This table collects calculated density and volume per atom for 11 crystals of space group Pm-3m, obtained with RPBE in VASP. The mean atomic mass column is derived from the formula, not from the calculations.

| crystal | density (g/cm³) | volume per atom (Å³) | mean atomic mass (u) |
|---|---|---|---|
| Pd | 9.594 | 18.4 | 106.42 |
| Mo | 8.866 | 18.0 | 95.95 |
| Nb | 7.489 | 20.6 | 92.91 |
| Te | 6.297 | 33.6 | 127.60 |
| As | 6.007 | 20.7 | 74.92 |
| Zn | 5.654 | 19.2 | 65.38 |
| Se | 5.599 | 23.4 | 78.97 |
| Y | 4.020 | 36.7 | 88.91 |
| Al | 2.186 | 20.5 | 26.98 |
| Mg | 1.422 | 28.4 | 24.30 |
| Rb | 1.301 | 109.1 | 85.47 |

Crystals with a larger volume per atom tend to have a lower density. The tendency does not hold for Te and Al. Although Te has a larger volume per atom, 33.6 Å³ against 20.5 Å³, its density of 6.297 g/cm³ is higher than the 2.186 g/cm³ of Al. Te has the larger volume per atom, yet it is the denser of the two. Its atoms are heavier on average, with a mean atomic mass of 127.60 u against 26.98 u for Al. Density is mean atomic mass divided by volume per atom. The heavier atoms therefore account for the difference. Rb has the largest volume per atom in the set, 109.1 Å³, while Mo has the smallest volume per atom, 18.0 Å³. The volume per atom is almost equal for Nb and Al, at 20.6 Å³ and 20.5 Å³. Their densities differ clearly, at 7.489 g/cm³ and 2.186 g/cm³.